### Overview of density and mean nearest-neighbour distance in crystals of space group P3m1 that contain iodine

This page collects the density and mean nearest-neighbour distance of 12 crystals of space group P3m1 that contain iodine, as calculated with PET-OMat-S in UPET. The column for mean atomic mass is derived from the formula alone and is not a calculated result.

| crystal | density (g/cm³) | mean atomic mass (u) | mean nearest-neighbour distance (Å) |
|---|---|---|---|
| Mg2AsI | 3.81 | 63 | 2.721 |
| Co2IN | 7.05 | 65 | 2.006 |
| MnNiPI | 6.05 | 68 | 2.450 |
| CoNiPI | 5.66 | 69 | 2.229 |
| MnZnPI | 5.10 | 70 | 2.592 |
| MnHgPI | 6.54 | 103 | 2.740 |
| Cu2AuI3 | 6.50 | 117 | 2.635 |
| Cs3SbAsI9 | 4.30 | 124 | 3.186 |
| CuAuI2 | 6.85 | 129 | 2.657 |
| AgBiAsI | 7.21 | 130 | 2.930 |
| Cs3BiSbI9 | 4.39 | 134 | 3.293 |
| ZnHgBiI | 6.65 | 150 | 2.806 |

Of all the entries, Cs3BiSbI9 comes out with the largest mean nearest-neighbour distance (3.293 Å) and Co2IN with the smallest mean nearest-neighbour distance (2.006 Å). The mean atomic mass and the mean nearest-neighbour distance go roughly together in this table, in that a higher mean atomic mass usually comes with a larger mean nearest-neighbour distance. This does not hold for CoNiPI and Mg2AsI. The mean atomic mass of CoNiPI is higher (69 u against 63 u), but its mean nearest-neighbour distance of 2.229 Å is smaller than the 2.721 Å of Mg2AsI.

It should be kept in mind that this sort of calculation does not establish whether the crystals can be made, and some are purely hypothetical.